## Grüneisen parameter, entropy at 298 K and density of states near the Fermi level, computed for crystals of space group I4/mmm

Quantum ESPRESSO 7.5 calculations with PBEsol supplied the Grüneisen parameter, entropy at 298 K and density of states near the Fermi level of the 7 crystals of space group I4/mmm tabulated below.

| crystal | Grüneisen parameter at 300 K | entropy at 298 K (J/(K·mol of atoms)) | DOS within 0.2 eV of the Fermi level (states/eV per atom) |
|---|---|---|---|
| BaZn2Si2 | 1.553 | 34 | 0.185 |
| BaMg2Si2 | 1.393 | 31 | 0.307 |
| YCo2B2 | 1.059 | 19 | 0.328 |
| NbW2 | 1.578 | 31 | 0.392 |
| YAg2 | 1.898 | 43 | 0.407 |
| In | 2.488 | 58 | 0.440 |
| ZrPd2 | 2.163 | 38 | 0.618 |

Crystals with a higher density of states near the Fermi level tend to have a larger Grüneisen parameter as well. Against the trend, YCo2B2 combines a higher density of states near the Fermi level than BaZn2Si2 (0.328 states/eV per atom versus 0.185 states/eV per atom) with a smaller Grüneisen parameter (1.059 versus 1.553). Between BaZn2Si2, at 0.185 states/eV per atom, and ZrPd2, at 0.618 states/eV per atom, lie all other densities of states near the Fermi level of the table.